### Films with (110) faces: work function and surface energy from calculation

All values of work function and surface energy in this table come from PBEsol calculations performed with the unnamed plane-wave code on 19 films with (110) faces.

\begin{tabular}{lrrrr}
\hline
crystal & crystal structure & film & work function (eV) & surface energy (J/m²) \\
\hline
Co2NiMo2(110) & I4/mmm & 7.4 Å & 4.503 & 2.99 \\
Nb4WMo5(110) & P4/mmm & 4.5 Å & 4.498 & 2.95 \\
RuOsB4(110) & Pmm2 & 4.9 Å & 5.422 & 2.46 \\
CoNiRu2(110) & Pmmm & 6.3 Å & 5.150 & 2.45 \\
AlFe(110) & CsCl type & 10.3 Å & 4.650 & 2.26 \\
Al2NiRu(110) & P4/mmm & 12.6 Å & 4.874 & 2.21 \\
TiPtGe(110) & half-Heusler & 6.3 Å & 4.357 & 2.17 \\
Ti(110) & fcc & 14.3 Å & 3.389 & 2.08 \\
V2In(110) & I4/mmm & 11.2 Å & 4.555 & 2.03 \\
Hf2TiC3(110) & I4/mmm & 4.5 Å & 3.386 & 1.99 \\
WO2(110) & P4\_2/mnm & 10.5 Å & 4.887 & 1.88 \\
TaVC2(110) & P4/mmm & 4.3 Å & 3.659 & 1.85 \\
Ga3Co2Ir(110) & P4/mmm & 4.1 Å & 4.862 & 1.80 \\
AlNiCu(110) & I4mm & 10.3 Å & 4.882 & 1.67 \\
Ta2V3CN4(110) & I4/mmm & 8.4 Å & 3.473 & 1.28 \\
Sc5As4Se(110) & I4/m & 12.1 Å & 3.915 & 1.26 \\
CoNiRuGe6(110) & Imm2 & 13.1 Å & 4.692 & 0.96 \\
Co2As2O7(110) & C2/m & 5.0 Å & 5.555 & 0.62 \\
ZnCdO2(110) & P4/mmm & 9.0 Å & 4.695 & 0.51 \\
\hline
\end{tabular}

- With 5.555 eV, Co2As2O7(110) shows the largest work function in the table, while the smallest work function, 3.386 eV, belongs to Hf2TiC3(110).
- Comparing the surface energy with the work function across the table reveals no systematic trend.
- For WO2(110) and TaVC2(110), the surface energy is nearly identical (1.88 J/m² and 1.85 J/m²), whereas the work function differs markedly (4.887 eV and 3.659 eV).
- Averaged over the 3 entries that contain carbon, the work function is 3.506 eV, whereas the remaining crystals average 4.680 eV.